Effective electron mass and minimum direct gap for a set of crystals of three elements

The table below lists the effective electron mass and minimum direct gap of 9 crystals of three elements, calculated with PBE+D3(BJ) in ABINIT. The crystal structures were relaxed beforehand with PBEsol.

```
crystal,structure,electron mass (mₑ),minimum direct gap (eV)
Cd4TeS3,P-43m,0.10,0.7
MgCd2Te3,I-4m2,0.11,1.3
MgCd2Se3,I-4m2,0.11,1.2
MgGeN2,P3m1,0.13,0.3
Al2GaN3,P3m1,0.25,3.0
SiGeO4,P6_3,0.55,4.5
SnSiO4,P6_3,0.59,3.1
LaClO,P4/nmm,0.76,4.0
LaIO,P4/nmm,0.78,3.3
```

Of the crystals in the table, SiGeO4 has the largest minimum direct gap (4.5 eV) and MgGeN2 the smallest (0.3 eV). A larger effective electron mass generally goes together with a larger minimum direct gap in this table. LaIO and SiGeO4 run against this tendency. LaIO has the larger effective electron mass of the two (0.78 mₑ against 0.55 mₑ), yet its minimum direct gap is smaller (3.3 eV against 4.5 eV).